### Calculated density and volume per atom for elemental crystals

The table listed the density and volume per atom of 12 elemental crystals, calculated with PBEsol+D3(BJ) in VASP.

```
crystal        density (g/cm³)  volume per atom (Å³)
C (Fmmm)                   2.3                   8.7
Ni (bcc)                   9.6                  10.1
Cu (fcc)                   9.7                  10.9
Cu (Cmcm)                  9.3                  11.4
Zn (hcp)                   8.1                  13.4
Tc (P6_3/mmc)             11.8                  13.7
Ag (P6_3/mmc)             11.3                  15.9
Ge (P6/mmm)                6.8                  17.7
As (R-3m)                  6.2                  19.9
As (Cmce)                  6.2                  20.1
Sn (I4/mmm)                7.8                  25.4
Bi (bcc)                  12.2                  28.4
```

No crystal in the table exceeded Bi in volume per atom, which came to 28.4 Å³, and none fell below C, at 8.7 Å³. The volume per atom of a crystal here gave no useful indication of its density. The density of each crystal followed from its mean atomic mass in u divided by its volume per atom in Å³, times 1.6605 for a result in g/cm³.